Calculations with PBEsol, performed in the unnamed plane-wave code, yield the mean nearest-neighbour distance, band gap, surface energy and work function of the 12 films that contain sodium listed below.

| crystal | crystal structure | film | mean nearest-neighbour distance (Å) | band gap (eV) | surface energy (J/m²) | work function (eV) |
|---|---|---|---|---|---|---|
| NaCoO2(11-20) | R-3m | 5.8 Å | 1.96 | 0.00 | 1.73 | 3.351 |
| Na2GaCoO4(010) | C2/m | 4.4 Å | 1.96 | 0.00 | 1.50 | 3.354 |
| NaMoO2(11-20) | R-3m | 7.1 Å | 2.10 | 0.00 | 1.31 | 2.463 |
| NaCrS2(11-20) | R-3m | 5.3 Å | 2.39 | 0.00 | 0.84 | 3.817 |
| NaMnP(100) | P4/nmm | 9.3 Å | 2.47 | 0.00 | 1.15 | 3.237 |
| NaCrSe2(11-20) | R-3m | 5.6 Å | 2.56 | 0.00 | 0.77 | 4.000 |
| NaLiGa8(010) | C2/m | 6.3 Å | 2.64 | 0.00 | 0.72 | 3.983 |
| NaAuPb(110) | Fmmm | 4.9 Å | 2.85 | 0.00 | 0.54 | 3.507 |
| Na3Sn(100) | I4/mmm | 7.2 Å | 3.13 | 0.00 | 0.35 | 2.542 |
| Na3Bi(0001) | P6_3/mmc | 5.6 Å | 3.27 | 0.00 | 0.34 | 3.543 |
| NaPb3(111) | Cu3Au type | 8.4 Å | 3.37 | 0.00 | 0.39 | 3.723 |
| Th3Na(111) | Cu3Au type | 11.4 Å | 3.37 | 0.00 | 0.93 | 3.464 |

- With respect to the surface energy, the extremes are NaCoO2(11-20) at 1.73 J/m² and Na3Bi(0001) at 0.34 J/m².
- Crystals with a higher surface energy tend to have a smaller mean nearest-neighbour distance.
- The tendency does not hold for Th3Na(111) and NaAuPb(110). With a surface energy of 0.93 J/m², Th3Na(111) exceeds NaAuPb(110) (0.54 J/m²), but the mean nearest-neighbour distance of Th3Na(111), 3.37 Å, is larger than that of NaAuPb(110), 2.85 Å.